For 13 crystals of space group P6_3/mmc that contain silicon, the formation energy, volume per atom and net spin moment per atom outside the frozen 4f shells given below were calculated with PBE using VASP. The mean atomic mass needs no calculation beyond the formula itself.

| crystal | mean atomic mass (u) | formation energy (eV/atom) | volume per atom (Å³) | net moment per atom, without frozen 4f (μB) |
|---|---|---|---|---|
| Tb3Mn6Si2Ge | 78 | -0.288 | 16.3 | 1.1 |
| TmMn2Si | 77 | -0.338 | 15.4 | 0.9 |
| HoCo5Si | 70 | -0.223 | 12.9 | 0.7 |
| Tm2MnSi3 | 80 | -0.592 | 18.2 | 0.3 |
| TmCrSi3 | 61 | -0.419 | 16.2 | 0.3 |
| ErCrSi3 | 61 | -0.430 | 16.3 | 0.3 |
| PrYCo2Si2 | 67 | -0.580 | 18.9 | 0.0 |
| Tm3Cr7Si2 | 77 | -0.023 | 15.4 | 0.0 |
| NdNi2Si | 72 | -0.571 | 15.6 | 0.0 |
| Ho2FeSi3 | 78 | -0.676 | 18.2 | 0.0 |
| PrVSi3 | 55 | -0.539 | 17.8 | 0.0 |
| Tb2CrSi3 | 76 | -0.519 | 19.3 | 0.0 |
| TmVSi3 | 61 | -0.503 | 16.6 | 0.0 |

The volume per atom and the formation energy tend to move in opposite directions: a larger volume per atom usually means a lower formation energy. TmVSi3 and NdNi2Si go against this tendency: TmVSi3 has the larger volume per atom (16.6 Å³ against 15.6 Å³), yet its formation energy, -0.503 eV/atom, is higher than that of NdNi2Si, -0.571 eV/atom.